### Computed volume per atom, formation energy and effective electron mass of selected crystals that contain silicon

For 12 crystals that contain silicon, the volume per atom, formation energy and effective electron mass were calculated with PBE+D3(BJ) using GPAW, and the results are given below.

```
crystal     structure  volume per atom (Å³)  formation energy (eV/atom)  electron mass (mₑ)
SiSe2            Ibam                26.834                       -0.38                 0.6
SiSeS            P3m1                19.324                       -0.51                 0.3
SiSn3S8         P-3m1                21.256                       -0.54                 0.5
SiSn3S8          C2/m                21.271                       -0.57                 0.4
MgZn2Si3N6         Cm                10.604                       -0.65                 0.3
SiS2             Ibam                23.620                       -0.73                 0.9
Mg2ZnSi3N6         Cm                10.702                       -0.78                 0.3
MgSiN2           P3m1                10.838                       -0.90                 0.3
SiGe3C2O4          C2                11.904                       -0.90                 0.4
SiGeCO2        C222_1                11.492                       -1.12                 0.5
Si3GeC2O4          C2                11.185                       -1.32                 0.6
ZnAl2SiO6       P-3m1                10.367                       -2.32                 0.4
```

- As a tendency, the volume per atom increases with the formation energy, so crystals with a higher formation energy mostly show a larger volume per atom.
- An exception is MgZn2Si3N6, whose formation energy of -0.65 eV/atom is higher than that of SiGeCO2 (-1.12 eV/atom), while its volume per atom, 10.604 Å³, is smaller than that of SiGeCO2, 11.492 Å³.
- The comparison of SiSeS and SiS2 gives one more exception. For SiSeS, the formation energy is -0.51 eV/atom and the volume per atom is 19.324 Å³, while for SiS2 they are -0.73 eV/atom and 23.620 Å³, so here the higher formation energy comes with a volume per atom that is smaller.
- Grouping the crystals shows that the 4 which contain sulfur reach a mean volume per atom of 21.368 Å³, against 12.991 Å³ for the others.
- SiSe2 has the largest volume per atom in the table, 26.834 Å³, and ZnAl2SiO6 has the smallest, 10.367 Å³.